10 point defects in crystals that contain chlorine listed. Their substitution energy and gap between filled and empty levels were calculated with PBE, run in GPAW 26.7.0.

```
crystal,crystal structure,defect,substitution energy (eV),gap between filled and empty levels (eV)
CsRbCl2,P4/mmm,"Sr-doped, +2% biaxial strain in the (001) plane, cell of 32 atoms",1.462,0.000
RbCl,R-3m,"S-doped, +1% biaxial strain in the (111) plane, cell of 32 atoms",3.416,0.000
AgCl,rock salt,"I-doped, cell of 32 atoms",0.376,0.805
CsCl,CsCl type,"Br-doped, cell of 32 atoms",0.281,4.898
Cs2PbCl6,Fm-3m,"Sb-doped, cell of 36 atoms",-0.293,0.000
TiZnCl2O2,–,"Br-doped, sheet, cell of 24 atoms",0.363,2.193
CsK3Cl4,C2/m,"Rb-doped, cell of 32 atoms",-0.025,4.950
Sn2SbCl,R-3m,"Br-doped, cell of 28 atoms",0.199,0.000
Na3ScCl6,P2_1/c,"In-doped, cell of 40 atoms",4.130,3.856
BaSrCl2F2,Imma,"I-doped, cell of 24 atoms",1.487,5.058
```

Gap between filled and empty levels and substitution energy do not follow each other here in any clear way. The defects are neutral. Their energies are for atoms exchanged with the pure elements.